### Point defects in crystals that contain chromium: maximum gap near the Fermi level and maximum atomic spin moment

Here we collect 6 point defects in crystals that contain chromium. For each one the table gives the maximum gap near the Fermi level and maximum atomic spin moment, calculated with r2SCAN using VASP 6.6.1. Structure relaxation was done beforehand, using PBE.

```
crystal	crystal structure	defect	max. gap near the Fermi level (eV)	max. spin moment of an atom (μB)
K3NaCr2O8	P-3m1	Cr vacancy, cell of 27 atoms	2.09	1.422
CrAl3O6	R3	Al vacancy (site 3 of 3), cell of 39 atoms	1.54	2.851
CrAuS2	R-3m	O interstitial, cell of 29 atoms	1.17	3.050
LiCrO2	C2/m	O vacancy, cell of 31 atoms	1.92	3.057
LiCrSeS	R3m	Li interstitial, cell of 29 atoms	1.28	3.206
CrAuO2	R-3m	Cr-on-Au antisite, cell of 28 atoms	0.43	3.982
```

The largest maximum atomic spin moment in the table belongs to the Cr-on-Au antisite in CrAuO2 (3.982 μB). The smallest maximum atomic spin moment belongs to the Cr vacancy in K3NaCr2O8 (1.422 μB). If you compare pairs of crystals, the one with the larger maximum gap near the Fermi level mostly has the smaller maximum atomic spin moment. Not every pair follows this. For the O vacancy in LiCrO2 the maximum gap near the Fermi level is 1.92 eV and the maximum atomic spin moment is 3.057 μB. For the Al vacancy in CrAl3O6 they are 1.54 eV and 2.851 μB. So the larger maximum gap near the Fermi level here comes with the larger maximum atomic spin moment.